We used the unnamed code with PBEsol to calculate the mean nearest-neighbour distance, surface energy and ionisation energy of 8 films with (11-20) faces. The table shows what came out.

<table>
<tr><th>crystal</th><th>crystal structure</th><th>film</th><th>mean nearest-neighbour distance (Å)</th><th>surface energy (J/m²)</th><th>ionisation energy (eV)</th></tr>
<tr><td>AmRbO2F2(11-20)</td><td>R-3m</td><td>6.3 Å</td><td>2.164</td><td>0.415</td><td>3.663</td></tr>
<tr><td>Si2Ge3C(11-20)</td><td>P3m1</td><td>9.3 Å</td><td>2.177</td><td>0.901</td><td>4.572</td></tr>
<tr><td>AlInSbAs(11-20)</td><td>P3m1</td><td>17.3 Å</td><td>2.546</td><td>0.517</td><td>4.835</td></tr>
<tr><td>Ga2In2AsN3(11-20)</td><td>R3m</td><td>7.1 Å</td><td>2.014</td><td>0.819</td><td>4.987</td></tr>
<tr><td>In4AsP3(11-20)</td><td>R3m</td><td>4.2 Å</td><td>2.500</td><td>0.531</td><td>5.323</td></tr>
<tr><td>Ga4InP5(11-20)</td><td>R3m</td><td>5.9 Å</td><td>2.355</td><td>0.852</td><td>5.373</td></tr>
<tr><td>Mg2ZnCdO4(11-20)</td><td>P3m1</td><td>5.0 Å</td><td>1.935</td><td>1.113</td><td>5.586</td></tr>
<tr><td>Zn3HgS4(11-20)</td><td>P3m1</td><td>7.7 Å</td><td>2.292</td><td>0.358</td><td>6.049</td></tr>
</table>

Of all the crystals in the table, Zn3HgS4(11-20) has the highest ionisation energy (6.049 eV) and AmRbO2F2(11-20) the lowest (3.663 eV). In this table we could not see any clear relation between the ionisation energy and the surface energy.